All 8 films with (100) faces in the table were calculated in VASP 6.6.1 with PBE+D3, and the band gap, electron affinity and ionisation energy given are the resulting values. For the structures, we used geometries relaxed with PBEsol.

| crystal | crystal structure | film | band gap (eV) | electron affinity (eV) | ionisation energy (eV) |
|---|---|---|---|---|---|
| SiGeO4(100) | C2/m | 13.1 Å | 0.40 | 5.9 | 6.34 |
| GeSnO4(100) | Cmmm | 6.5 Å | 1.20 | 7.0 | 8.15 |
| MgGeN2(100) | Pna2_1 | 11.0 Å | 1.40 | 3.4 | 4.82 |
| Al3As2P(100) | I-4m2 | 4.0 Å | 1.93 | 3.7 | 5.67 |
| Li2CdSiO4(100) | C2/m | 4.8 Å | 2.15 | 1.1 | 3.25 |
| Ga2O3(100) | C2/m | 11.9 Å | 2.24 | 4.8 | 7.02 |
| Al2O3(100) | C2/m | 22.9 Å | 4.29 | 2.5 | 6.76 |
| K2Na3Cl5(100) | I4/mmm | 4.2 Å | 4.57 | 1.7 | 6.28 |

There is a general tendency here: where the electron affinity is larger, the band gap is usually smaller. This does not hold for Ga2O3(100) and MgGeN2(100). The electron affinity of Ga2O3(100) is larger (4.8 eV against 3.4 eV), but its band gap of 2.24 eV is larger than the 1.40 eV of MgGeN2(100). Of the crystals in the table, 3 contain germanium. Their mean band gap is 1.00 eV, while that of the others is 3.04 eV.